This entry recorded the density and product of resistivity and mean free path of 18 crystals that contain nitrogen. All values were calculated at the PBEsol level with GPAW.

```
crystal	density (g/cm³)	resistivity × mean free path (×10⁻¹⁶ Ω m²)
ZrHfCN (P3m1)	10.17	13.842
TaNbN2 (P-3m1)	11.82	15.669
NbN (WC type)	8.38	55.929
Zr2CN (R3m)	5.63	15.858
WN (Cm)	15.28	41.467
NbN (Cm)	7.65	22.177
WN (WC type)	16.33	5.199
HfTaN2 (P-3m1)	14.35	9.884
TiTaCN (Pmm2)	10.00	9.113
Hf2CN (R3m)	10.58	15.354
HfMoN (P3m1)	11.85	14.307
NbVCN (R3m)	7.20	9.221
HfTaCN (P4/mmm)	14.26	7.369
HfWN (P3m1)	15.52	13.150
TiN (rock salt)	5.51	5.941
TaNbCN (Pmm2)	11.38	10.184
TaMoCN (R3m)	11.84	9.618
ZrTaN2 (P-6m2)	11.32	12.476
```

The largest product of resistivity and mean free path was calculated for NbN (WC type), at 55.929 ×10⁻¹⁶ Ω m², and the smallest product of resistivity and mean free path for WN (WC type), at 5.199 ×10⁻¹⁶ Ω m². The product of resistivity and mean free path and the density showed no evident connection among these crystals. For TaNbN2 the product of resistivity and mean free path came to 15.669 ×10⁻¹⁶ Ω m² and for Zr2CN to 15.858 ×10⁻¹⁶ Ω m², almost the same, yet the density was 11.82 g/cm³ for TaNbN2 and 5.63 g/cm³ for Zr2CN.